Computed mean nearest-neighbour distance, maximum zone-centre phonon frequency without LO shift and minimum optical phonon frequency of crystals that contain gold

The table lists 20 crystals that contain gold with their mean nearest-neighbour distance, maximum zone-centre phonon frequency without LO shift and minimum optical phonon frequency. All values were calculated with PET-OMAD-S in UPET.

```json
[
  {"crystal": "InAuBi", "structure": "half-Heusler", "mean nearest-neighbour distance (Å)": 2.93, "max. phonon at Γ, no LO shift (cm⁻¹)": 98.2, "min. optical phonon at Γ (cm⁻¹)": 91.9},
  {"crystal": "AuPdPb8", "structure": "C222", "mean nearest-neighbour distance (Å)": 2.89, "max. phonon at Γ, no LO shift (cm⁻¹)": 126.8, "min. optical phonon at Γ (cm⁻¹)": 24.9},
  {"crystal": "Au5Sb", "structure": "R32", "mean nearest-neighbour distance (Å)": 2.89, "max. phonon at Γ, no LO shift (cm⁻¹)": 129.2, "min. optical phonon at Γ (cm⁻¹)": -28.4},
  {"crystal": "Cd2AgAu", "structure": "Heusler", "mean nearest-neighbour distance (Å)": 2.87, "max. phonon at Γ, no LO shift (cm⁻¹)": 132.5, "min. optical phonon at Γ (cm⁻¹)": 82.5},
  {"crystal": "NaAu4Sb2", "structure": "R-3m", "mean nearest-neighbour distance (Å)": 2.82, "max. phonon at Γ, no LO shift (cm⁻¹)": 147.1, "min. optical phonon at Γ (cm⁻¹)": 35.0},
  {"crystal": "CdAg2Au", "structure": "Heusler", "mean nearest-neighbour distance (Å)": 2.83, "max. phonon at Γ, no LO shift (cm⁻¹)": 149.6, "min. optical phonon at Γ (cm⁻¹)": 98.2},
  {"crystal": "HfInAu", "structure": "half-Heusler", "mean nearest-neighbour distance (Å)": 2.77, "max. phonon at Γ, no LO shift (cm⁻¹)": 163.5, "min. optical phonon at Γ (cm⁻¹)": 139.6},
  {"crystal": "AuPt", "structure": "P4/mmm", "mean nearest-neighbour distance (Å)": 2.81, "max. phonon at Γ, no LO shift (cm⁻¹)": 176.5, "min. optical phonon at Γ (cm⁻¹)": 107.3},
  {"crystal": "CuAu5Sn6", "structure": "P-3m1", "mean nearest-neighbour distance (Å)": 2.75, "max. phonon at Γ, no LO shift (cm⁻¹)": 211.6, "min. optical phonon at Γ (cm⁻¹)": 29.8},
  {"crystal": "MgAuSn", "structure": "half-Heusler", "mean nearest-neighbour distance (Å)": 2.78, "max. phonon at Γ, no LO shift (cm⁻¹)": 211.6, "min. optical phonon at Γ (cm⁻¹)": 132.2},
  {"crystal": "SrCuAuGe2", "structure": "I-4m2", "mean nearest-neighbour distance (Å)": 2.69, "max. phonon at Γ, no LO shift (cm⁻¹)": 211.9, "min. optical phonon at Γ (cm⁻¹)": 20.4},
  {"crystal": "Ta3Au", "structure": "Pm-3n", "mean nearest-neighbour distance (Å)": 2.66, "max. phonon at Γ, no LO shift (cm⁻¹)": 230.6, "min. optical phonon at Γ (cm⁻¹)": 71.5},
  {"crystal": "AuRhGe2", "structure": "Pmn2_1", "mean nearest-neighbour distance (Å)": 2.48, "max. phonon at Γ, no LO shift (cm⁻¹)": 245.1, "min. optical phonon at Γ (cm⁻¹)": 57.6},
  {"crystal": "BaAuSF", "structure": "P4/nmm", "mean nearest-neighbour distance (Å)": 2.64, "max. phonon at Γ, no LO shift (cm⁻¹)": 272.7, "min. optical phonon at Γ (cm⁻¹)": -100.5},
  {"crystal": "Al4CuAu", "structure": "I422", "mean nearest-neighbour distance (Å)": 2.61, "max. phonon at Γ, no LO shift (cm⁻¹)": 298.2, "min. optical phonon at Γ (cm⁻¹)": 79.0},
  {"crystal": "Li4Au", "structure": "R-3m", "mean nearest-neighbour distance (Å)": 2.78, "max. phonon at Γ, no LO shift (cm⁻¹)": 360.7, "min. optical phonon at Γ (cm⁻¹)": 39.2},
  {"crystal": "Li4AlAu2Pb", "structure": "R3m", "mean nearest-neighbour distance (Å)": 2.66, "max. phonon at Γ, no LO shift (cm⁻¹)": 376.9, "min. optical phonon at Γ (cm⁻¹)": 44.9},
  {"crystal": "Rb2Zr2Au2PN3", "structure": "Fmm2", "mean nearest-neighbour distance (Å)": 2.22, "max. phonon at Γ, no LO shift (cm⁻¹)": 749.2, "min. optical phonon at Γ (cm⁻¹)": -73.4},
  {"crystal": "Rb2Hf2Au2PN3", "structure": "Fmm2", "mean nearest-neighbour distance (Å)": 2.21, "max. phonon at Γ, no LO shift (cm⁻¹)": 784.9, "min. optical phonon at Γ (cm⁻¹)": -74.0},
  {"crystal": "AuCSN", "structure": "R3m", "mean nearest-neighbour distance (Å)": 1.52, "max. phonon at Γ, no LO shift (cm⁻¹)": 2165.3, "min. optical phonon at Γ (cm⁻¹)": -64.2}
]
```

An inverse trend is visible. Crystals with a larger mean nearest-neighbour distance mostly show a lower maximum zone-centre phonon frequency without LO shift. Not every pair follows this. Li4Au has a mean nearest-neighbour distance of 2.78 Å, and Ta3Au one of 2.66 Å. The maximum zone-centre phonon frequency without LO shift of Li4Au is higher, however, at 360.7 cm⁻¹ compared with 230.6 cm⁻¹. Among these crystals, the mean nearest-neighbour distance of InAuBi is largest, namely 2.93 Å. That of AuCSN is smallest, namely 1.52 Å.

By convention, imaginary phonon frequencies appear in the table with a negative sign. Such a frequency means that this form of the structure is not stable.